The table covers 13 crystals of three elements. Its columns give the electronic permittivity, mean nearest-neighbour distance and density, computed with PBE+D3(BJ) in VASP. Bear in mind that the mean atomic mass is not a computed value. The formula fixes it.

| crystal | electronic relative permittivity | mean atomic mass (u) | mean nearest-neighbour distance (Å) | density (g/cm³) |
|---|---|---|---|---|
| W2SeS3 (Cm) | 12.16 | 90.5 | 2.4274 | 8.335 |
| Ag2TeO3 (Pma2) | 6.79 | 65.2 | 2.1058 | 7.311 |
| PtSnS4 (C2/m) | 11.07 | 73.7 | 2.4462 | 5.869 |
| CdHgI4 (P-4m2) | 5.35 | 136.8 | 2.8264 | 5.641 |
| BiSbBr6 (R3) | 5.15 | 101.3 | 2.8329 | 4.881 |
| BeIBr (Ima2) | 3.47 | 71.9 | 2.2656 | 3.932 |
| ZrMo2O8 (P-3m1) | 4.02 | 37.4 | 1.7916 | 3.853 |
| AlInS3 (Cm) | 6.75 | 47.6 | 2.3919 | 3.818 |
| CrMoO6 (Pm) | 4.10 | 30.5 | 1.6709 | 3.420 |
| RbHO (P2_1/m) | 2.48 | 34.2 | 1.5771 | 3.350 |
| Mg2BrCl3 (Cm) | 3.01 | 39.1 | 2.5287 | 2.796 |
| Ca2BrCl3 (P3m1) | 2.91 | 44.4 | 2.7696 | 2.586 |
| MgB2H8 (P-3m1) | 2.72 | 4.9 | 1.2728 | 0.906 |

Compare the density with the electronic permittivity. In most cases the crystal whose density is higher also has the higher electronic permittivity. BiSbBr6 is an exception. Its density is higher than that of AlInS3 (4.881 g/cm³ against 3.818 g/cm³). Yet its electronic permittivity is lower: 5.15 against 6.75.